The table below gives calculated minimum direct gap, ionisation energy and mean nearest-neighbour distance for 11 films with (010) faces that contain selenium, obtained with PBEsol as implemented in GPAW 26.7.0.

\begin{tabular}{lrrrrr}
\hline
crystal & crystal structure & film & minimum direct gap (eV) & ionisation energy (eV) & mean nearest-neighbour distance (Å) \\
\hline
Pb2TeSe(010) & – & 8 Å, Se at the surface & 0.4 & 4.83 & 3.0015 \\
BiSbTe2Se(010) & Cm & 6.4 Å & 0.2 & 4.59 & 2.7644 \\
GeSnTeSe(010) & Cm & 10.4 Å & 0.6 & 4.58 & 2.6876 \\
Ge3Sn2Te3Se2(010) & Cm & 6.3 Å & 0.2 & 4.50 & 2.6549 \\
Cd3Se2S(010) & Imm2 & 6.4 Å & 1.6 & 5.73 & 2.5332 \\
GaAgTeSe(010) & Cc & 12.9 Å & 1.1 & 5.34 & 2.5224 \\
ZnCd2SeS2(010) & Imm2 & 6.1 Å & 1.6 & 5.52 & 2.3889 \\
Ga2Se3(010) & Cc & 11.7 Å & 1.4 & 5.40 & 2.3789 \\
Li2Ga2Se3S(010) & Cm & 9.8 Å & 1.0 & 5.46 & 2.3536 \\
AlAgSeS(010) & Cc & 4.1 Å & 2.8 & 6.13 & 2.3411 \\
GaCuSeS(010) & Cc & 11.5 Å & 1.1 & 5.26 & 2.2902 \\
\hline
\end{tabular}

- Across the set, ionisation energy ranges from 4.50 eV for Ge3Sn2Te3Se2(010) to 6.13 eV for AlAgSeS(010).
- Crystals with a higher ionisation energy generally also have a larger minimum direct gap, although the pattern is not without exceptions.
- Li2Ga2Se3S(010) and GaAgTeSe(010) go against this tendency. The ionisation energy of Li2Ga2Se3S(010) is higher (5.46 eV compared with 5.34 eV), but its minimum direct gap, at 1.0 eV, is smaller than the 1.1 eV of GaAgTeSe(010).